**Densities for a set of crystals of space group P6_3/mmc**

I run SevenNet-0 calculations in SevenNet for 18 crystals of space group P6_3/mmc, and the table shows the resulting densities. The column with the mean atomic mass needs no calculation beyond the formula.

```
crystal,density (g/cm³),mean atomic mass (u)
Mn3Ir,12.59,89
Pd2Ge,10.31,95
Pt2Si3,9.69,95
InNi2,9.15,77
Nb3Sn,8.60,99
Nb2SnC,8.14,79
Ti3Pb,7.76,88
ZrMn2,7.70,67
SrHfO3,7.05,63
Zn2In2O5,6.03,49
LaAgO2,5.84,70
AlInO3,5.60,38
AlInTe3,5.37,105
MgZn2,5.11,52
AlInSe3,5.03,76
MnHI,3.94,61
AlInS3,3.72,48
Na3As,2.33,36
```

The mean atomic mass and the density mostly go together. A higher mean atomic mass usually comes with a higher density. Against this tendency, AlInTe3 has a higher mean atomic mass than InNi2 (105 u against 77 u) and yet a lower density (5.37 g/cm³ against 9.15 g/cm³).

The lower density of AlInTe3 comes from the room its atoms take up. They occupy 32.42 Å³ each, while those of InNi2 occupy 14.04 Å³, and this more than offsets the heavier atoms of AlInTe3. The density ranges from 2.33 g/cm³ for Na3As up to 12.59 g/cm³ for Mn3Ir. Of the crystals in the table, 4 contain aluminium. Their mean density is 4.93 g/cm³, against 7.45 g/cm³ for the others.